Values of refractive index and lattice parameter b for crystals of space group Pc that contain oxygen

We calculated the refractive index and lattice parameter b of 6 crystals of space group Pc that contain oxygen with PBEsol, using VASP, and collected the results in this table.

| crystal | long-wavelength refractive index | b (Å) |
|---|---|---|
| TaSbO4 | 2.5 | 5.561 |
| ScTaO4 | 2.4 | 5.073 |
| TaAsO4 | 2.3 | 5.494 |
| ZrGeO4 | 2.2 | 4.935 |
| LuTaO4 | 2.2 | 5.083 |
| MgZnO2 | 1.9 | 5.653 |

For this set, the lattice parameter b and the refractive index look largely unrelated. Among these, TaSbO4 has the highest refractive index (2.5) and MgZnO2 has the lowest refractive index (1.9).